Calculated band gap and net spin moment per atom for 7 crystals of space group R-3. Method: revTPSS. Code: VASP 6.6.1. Crystal structures: relaxed with PBEsol first. The values here were calculated on those. The mean atomic mass column comes from the formula, not from the calculations.

```
crystal,band gap (eV),net moment per atom (μB),mean atomic mass (u)
Co6Ir,0.0,1.531,78.0
FeCo12Ir,0.0,1.672,68.2
FeCo6,0.0,1.787,58.5
Nd2AlGaO6,1.4,0.600,48.1
NbVIn2O6,0.0,0.182,46.9
CoSnO3,0.2,0.600,45.1
LiVF3,2.5,0.000,23.0
```

Trend: larger net spin moment per atom, higher mean atomic mass. It holds for most rows, not all. Compare FeCo6 and Co6Ir. FeCo6 has the larger net spin moment per atom, 1.787 μB against 1.531 μB. But its mean atomic mass is lower, 58.5 u against 78.0 u. Mean net spin moment per atom for the 4 crystals that contain cobalt: 1.397 μB. For the rest: 0.261 μB. Net spin moment per atom runs from 0.000 μB for LiVF3 up to 1.787 μB for FeCo6.